## Crystals that contain copper: mean nearest-neighbour distance, formation energy, density and density of states near the Fermi level

Table 1 lists the mean nearest-neighbour distance, formation energy, density and density of states near the Fermi level of 9 crystals that contain copper, calculated at the PBE level with VASP.

```json
[
  {"crystal": "CoNi2Cu", "structure": "P4mm", "mean nearest-neighbour distance (Å)": 2.479, "formation energy (eV/atom)": 0.05, "density (g/cm³)": 8.938, "DOS within 0.2 eV of the Fermi level (states/eV per atom)": 1.100},
  {"crystal": "AlCu2Ru2", "structure": "I4/mmm", "mean nearest-neighbour distance (Å)": 2.537, "formation energy (eV/atom)": -0.02, "density (g/cm³)": 9.041, "DOS within 0.2 eV of the Fermi level (states/eV per atom)": 1.073},
  {"crystal": "Cu3TeC", "structure": "Amm2", "mean nearest-neighbour distance (Å)": 2.184, "formation energy (eV/atom)": 0.60, "density (g/cm³)": 7.775, "DOS within 0.2 eV of the Fermi level (states/eV per atom)": 0.522},
  {"crystal": "AlNiCu2", "structure": "P2/m", "mean nearest-neighbour distance (Å)": 2.516, "formation energy (eV/atom)": -0.25, "density (g/cm³)": 7.245, "DOS within 0.2 eV of the Fermi level (states/eV per atom)": 0.449},
  {"crystal": "MgCuAsCl", "structure": "I-4m2", "mean nearest-neighbour distance (Å)": 2.576, "formation energy (eV/atom)": -0.46, "density (g/cm³)": 4.044, "DOS within 0.2 eV of the Fermi level (states/eV per atom)": 0.437},
  {"crystal": "Al5Cu", "structure": "P2/m", "mean nearest-neighbour distance (Å)": 2.730, "formation energy (eV/atom)": -0.03, "density (g/cm³)": 3.513, "DOS within 0.2 eV of the Fermi level (states/eV per atom)": 0.382},
  {"crystal": "Al7Cu", "structure": "R-3m", "mean nearest-neighbour distance (Å)": 2.750, "formation energy (eV/atom)": -0.04, "density (g/cm³)": 3.311, "DOS within 0.2 eV of the Fermi level (states/eV per atom)": 0.373},
  {"crystal": "Al4NiCu2Pt", "structure": "Pmmm", "mean nearest-neighbour distance (Å)": 2.569, "formation energy (eV/atom)": -0.51, "density (g/cm³)": 7.570, "DOS within 0.2 eV of the Fermi level (states/eV per atom)": 0.239},
  {"crystal": "CuH2", "structure": "P4_2/mnm", "mean nearest-neighbour distance (Å)": 1.645, "formation energy (eV/atom)": 0.28, "density (g/cm³)": 4.163, "DOS within 0.2 eV of the Fermi level (states/eV per atom)": 0.116}
]
```

There is a clear tendency for the density to be higher in crystals whose density of states near the Fermi level is higher. For MgCuAsCl and Al4NiCu2Pt, the trend does not hold: the density of states near the Fermi level is 0.437 states/eV per atom for MgCuAsCl and 0.239 states/eV per atom for Al4NiCu2Pt, whereas the density is 4.044 g/cm³ and 7.570 g/cm³, respectively, so the density of MgCuAsCl is lower. The density of states near the Fermi level ranges from 0.116 states/eV per atom for CuH2 to 1.100 states/eV per atom for CoNi2Cu.